**A table of density of states near the Fermi level and change in volume per atom for point defects in crystals that contain silicon**

Using Quantum ESPRESSO with PBE, the density of states near the Fermi level and change in volume per atom of 10 point defects in crystals that contain silicon were calculated, and they are listed in the following table.

```
crystal,crystal structure,defect,DOS within 0.4 eV of the Fermi level (states/eV per atom),change in volume (%)
SiSn2Pb,Pmm2,25% In,0.264,-0.419
NiRuSi4,Cmmm,"Pt-doped, +3% biaxial strain in the (110) plane, cell of 24 atoms",0.285,0.655
TaSiC2,P6_3mc,"P-doped, cell of 48 atoms",0.285,0.667
SrHg2Si2,Imm2,"25% Al, −1.2% biaxial strain in the (001) plane",0.312,1.316
Si2Ge5Sn,Cm,20% In,0.321,5.753
WSiC2,P3m1,"N-doped, cell of 32 atoms",0.328,-0.794
TiSi,Pnma,6.25% Sc,0.437,1.212
LaPt2Si2,P4/nmm,25% Pd,0.484,0.069
LaPd2Si2,I4/mmm,"10% Al, +1.5% biaxial strain in the (001) plane",0.569,0.639
Cr3Si,Pm-3n,25% As,0.749,1.229
```

For these crystals, knowing the density of states near the Fermi level says little about the change in volume per atom.